### Calculation results for crystals that contain phosphorus, mean nearest-neighbour distance and formation energy

Calculations with SevenNet-0+D3(BJ) in SevenNet 0.13.0 gave the mean nearest-neighbour distance and formation energy of 8 crystals that contain phosphorus. These values are collected in the table.

```
crystal,structure,mean nearest-neighbour distance (Å),formation energy (eV/atom)
NaPH4O5,P2_1/m,1.27,-1.691
Li6PClO5,F-43m,1.85,-2.300
Li6PBrO5,F-43m,1.86,-2.281
Li3PS4,I-42m,2.18,-1.030
Li3PSe4,I-42m,2.33,-0.764
Ga5As4P,R3m,2.42,-0.327
In8As3P5,Pm,2.56,-0.167
AlIn6As6P,Cm,2.56,-0.208
```

Where the mean nearest-neighbour distance is larger, the formation energy is mostly higher too. Li6PClO5 is an exception. Its mean nearest-neighbour distance is larger than that of NaPH4O5, 1.85 Å against 1.27 Å. Yet its formation energy is lower, -2.300 eV/atom against -1.691 eV/atom.